For each of 7 crystals that contain hafnium, the table gives mean nearest-neighbour distance, shear modulus and elastic constant C33. The values come from calculations with PBEsol, carried out in VASP.

| crystal | structure | mean nearest-neighbour distance (Å) | shear modulus (GPa) | C33 (GPa) |
|---|---|---|---|---|
| NaLaHf2O6 | P4/mmm | 2.19 | 88.2 | 374.25 |
| HfTaSi2 | P4/mmm | 2.59 | 59.6 | 367.61 |
| ZrHfAsC | P3m1 | 2.42 | 47.2 | 225.05 |
| Hf3AlB8 | P6/mmm | 2.01 | 213.0 | 431.61 |
| BaHfN2 | P4/nmm | 2.21 | 43.1 | 140.89 |
| Hf2TiN3 | I4/mmm | 2.17 | 173.2 | 581.83 |
| NaHfCuN2 | P-4m2 | 2.19 | 39.3 | 85.07 |

The highest shear modulus in the table belongs to Hf3AlB8 (213.0 GPa), the lowest shear modulus to NaHfCuN2 (39.3 GPa). The table shows a tendency for the shear modulus to be higher in crystals whose elastic constant C33 is higher. An exception is Hf2TiN3: its elastic constant C33 is higher than that of Hf3AlB8 (581.83 GPa against 431.61 GPa), but its shear modulus is lower (173.2 GPa against 213.0 GPa).